For 8 crystals of space group Fm-3m, the effective electron mass and band gap were calculated with GLLB-SC using GPAW, and the results are given in the table. The geometries used here had been obtained beforehand by relaxation with PBE.

```
crystal    electron mass (mₑ)  band gap (eV)
Cs2NaYCl6               1.558           8.79
Cs2LiYCl6               1.393           8.52
Ba2HfTiO6               0.886           4.62
Rb2TeCl6                0.791           4.16
Rb2PtBr6                0.647           2.38
K2PtBr6                 0.557           2.20
Na2YAuCl6               0.476           3.82
K2CuBiBr6               0.284           1.88
```

The largest band gap in the table is found for Cs2NaYCl6 (8.79 eV), and the smallest band gap for K2CuBiBr6 (1.88 eV). A broad positive relation between effective electron mass and band gap is seen: the crystals with a larger effective electron mass mostly show a larger band gap.

The tendency does not hold for Rb2PtBr6 and Na2YAuCl6. With an effective electron mass of 0.647 mₑ, Rb2PtBr6 exceeds Na2YAuCl6 (0.476 mₑ), but its band gap, 2.38 eV, is smaller than that of Na2YAuCl6, 3.82 eV. For the remaining crystals the mean band gap is 3.05 eV, whereas for the 3 crystals that contain yttrium it is 7.04 eV.